I ran PBEsol calculations in VASP for 11 crystals of space group P1, and the table gives the density and volume per atom that came out of them. I did not calculate the mean atomic mass. It comes directly from the chemical formula.

| crystal | density (g/cm³) | mean atomic mass (u) | volume per atom (Å³) |
|---|---|---|---|
| GaInAs2 | 5.4 | 84 | 25.50 |
| NaH12ClO6 | 0.9 | 8 | 14.56 |
| SiGe3 | 4.8 | 61 | 21.22 |
| Ni11Si4 | 7.8 | 51 | 10.81 |
| Ga7ReAs8 | 5.9 | 80 | 22.59 |
| Zr2N | 6.9 | 65 | 15.74 |
| InGeCl5 | 3.0 | 52 | 28.54 |
| In2SbAs | 5.6 | 107 | 31.45 |
| Ga2Cu | 7.5 | 68 | 15.03 |
| Ga3AlN4 | 5.4 | 37 | 11.13 |
| Ga2SbP3 | 4.9 | 59 | 20.19 |

Of all the crystals here, In2SbAs has the largest volume per atom (31.45 Å³), while Ni11Si4 has the smallest (10.81 Å³). Crystals with a larger volume per atom mostly have a higher mean atomic mass as well. The tendency does not hold for InGeCl5 and Ga2Cu. The volume per atom of InGeCl5 is 28.54 Å³ and that of Ga2Cu is 15.03 Å³, but the mean atomic mass of InGeCl5, 52 u, is lower than the 68 u of Ga2Cu.